Listed below are the calculated volume per atom, Young's modulus and elastic constant C12 of 9 crystals of three elements. The calculations were done with PBEsol in the unnamed plane-wave code.

```
crystal            volume per atom (Å³)  Young's modulus (GPa)  C12 (GPa)
SrVP2 (I4/mmm)                     18.9                  104.2      80.59
CdHg4S5 (I-4m2)                    25.2                   44.2      38.90
Ti2Al5Mo (P4/mmm)                  15.3                  172.1     133.28
ZnHgS2 (P6_3mc)                    22.1                   60.2      50.83
Cd3Te2Se (I-4m2)                   32.1                   39.0      27.06
NbWSi4 (P4/mmm)                    13.9                  399.8     147.15
In4Sb3As (P-43m)                   33.0                   54.9      35.96
HfV3N4 (P4/mmm)                     9.4                  406.1     253.65
LiCoO2 (R-3m)                       7.9                  227.4     112.16
```

Looking down the table, one sees that the elastic constant C12 mostly follows the Young's modulus: crystals with a higher Young's modulus usually have a higher elastic constant C12. In4Sb3As is an exception to this trend: its Young's modulus is higher than that of CdHg4S5 (54.9 GPa against 44.2 GPa), yet its elastic constant C12 is lower (35.96 GPa against 38.90 GPa). Of all entries, HfV3N4 shows the highest elastic constant C12, at 253.65 GPa, while Cd3Te2Se shows the lowest elastic constant C12, at 27.06 GPa.